## Crystals that contain zirconium compared by mean nearest-neighbour distance and net spin moment per atom

Using r2SCAN as implemented in the unnamed code, we obtain the mean nearest-neighbour distance and net spin moment per atom of 12 crystals that contain zirconium, shown in the table. The mean atomic mass is fixed by the formula and needs no calculation.

<table>
<tr><th>crystal</th><th>structure</th><th>mean atomic mass (u)</th><th>mean nearest-neighbour distance (Å)</th><th>net moment per atom (μB)</th></tr>
<tr><td>ZrVO4</td><td>Pc</td><td>34.4</td><td>1.893</td><td>0.17</td></tr>
<tr><td>ZrNiF6</td><td>Fm-3m</td><td>33.0</td><td>1.991</td><td>0.25</td></tr>
<tr><td>ZrCoF6</td><td>Fm-3m</td><td>33.0</td><td>2.012</td><td>0.38</td></tr>
<tr><td>ZrHfMo2O8</td><td>C222</td><td>49.1</td><td>2.027</td><td>0.33</td></tr>
<tr><td>ZrNiO3</td><td>R-3</td><td>39.6</td><td>2.039</td><td>0.40</td></tr>
<tr><td>ZrCrMoN3</td><td>P3m1</td><td>46.9</td><td>2.131</td><td>0.00</td></tr>
<tr><td>ZrCrN2</td><td>P-3m1</td><td>42.8</td><td>2.176</td><td>0.62</td></tr>
<tr><td>Sr3Zr2RuO9</td><td>P-3m1</td><td>46.0</td><td>2.179</td><td>0.13</td></tr>
<tr><td>ZrHfCrN3</td><td>P3m1</td><td>60.6</td><td>2.183</td><td>0.00</td></tr>
<tr><td>Ba2ZrRuO6</td><td>Fm-3m</td><td>56.3</td><td>2.192</td><td>0.20</td></tr>
<tr><td>Zr2CoNi2RuSi4</td><td>C222</td><td>57.2</td><td>2.385</td><td>0.10</td></tr>
<tr><td>ZrFe6Ge4</td><td>R-3m</td><td>65.2</td><td>2.518</td><td>1.48</td></tr>
</table>

Knowing the net spin moment per atom of a crystal here says little about its mean atomic mass.